Calculated band gaps for crystals that contain nitrogen

In this example, CP2K and LDA were used to calculate the band gaps for 6 crystals that contain nitrogen, and the results are collected in the table below. The structures used here were relaxed beforehand with a different method, PBE. Keep in mind that the mean atomic mass needs no calculation of this kind, since the formula already fixes it.

| crystal | structure | mean atomic mass (u) | band gap (eV) |
|---|---|---|---|
| Sn3N4 | P6_3/m | 58.9 | 0.00 |
| RbAlCuN2 | P-4m2 | 40.8 | 0.00 |
| MoN | I4/mmm | 55.0 | 0.00 |
| Y2ScAl3N6 | Pmmm | 32.3 | 0.69 |
| Sc2GaN3 | P-3m1 | 33.6 | 0.72 |
| B6PN5 | Cm | 13.8 | 1.34 |

Next, compare mean atomic mass and band gap. In this table, a higher mean atomic mass usually goes along with a smaller band gap. Looking closely, Sc2GaN3 and Y2ScAl3N6 do not fit the pattern. The mean atomic mass is 33.6 u for Sc2GaN3 and 32.3 u for Y2ScAl3N6, while the band gap is 0.72 eV for Sc2GaN3 and 0.69 eV for Y2ScAl3N6, so the band gap of Sc2GaN3 is larger. Band gaps calculated with LDA are usually smaller than measured ones.